For 17 crystals that contain sulfur I calculated the band gap, density and volume per atom with LAK, running the calculations in VASP 6.6.1. The table lists the results. The mean atomic mass is not a result of the calculations. It follows directly from each formula.

| crystal | structure | band gap (eV) | density (g/cm³) | volume per atom (Å³) | mean atomic mass (u) |
|---|---|---|---|---|---|
| PtS | rock salt | 0.00 | 11.42 | 16.52 | 113.6 |
| Pb4TeSe2S | I4/mmm | 0.90 | 7.40 | 32.14 | 143.3 |
| Pb2SeS | P4/nmm | 1.13 | 7.33 | 29.74 | 131.4 |
| Zr6FeS2 | P-62m | 0.00 | 6.45 | 19.08 | 74.1 |
| ZrS | rock salt | 0.00 | 5.55 | 18.44 | 61.6 |
| RuS2 | rutile | 0.00 | 5.04 | 18.12 | 55.1 |
| Cr2HgS4 | spinel | 0.71 | 5.03 | 20.42 | 61.8 |
| SrHfS3 | cubic perovskite | 1.28 | 4.86 | 24.76 | 72.5 |
| MgHgS2 | R3m | 1.31 | 4.79 | 25.02 | 72.3 |
| Mg3Cd3Se4S2 | Cm | 2.30 | 4.03 | 27.13 | 65.8 |
| GeSnS4 | Cmmm | 0.00 | 3.96 | 22.35 | 53.3 |
| YCuS2 | P-4m2 | 1.76 | 3.71 | 24.20 | 54.1 |
| MgScS2I | I-4m2 | 2.52 | 3.16 | 27.39 | 52.1 |
| MgS | rock salt | 3.70 | 2.65 | 17.64 | 28.2 |
| K3SbS4 | I-43m | 2.84 | 2.63 | 28.95 | 45.9 |
| KPH2SO3 | Cm | 5.30 | 2.25 | 14.06 | 19.0 |
| NaLiS | half-Heusler | 4.20 | 1.77 | 19.40 | 20.7 |

Crystals with a larger band gap mostly have a lower density. Against this tendency, the density of Pb2SeS (7.33 g/cm³) is higher than that of GeSnS4 (3.96 g/cm³), although Pb2SeS has a larger band gap (1.13 eV against 0.00 eV).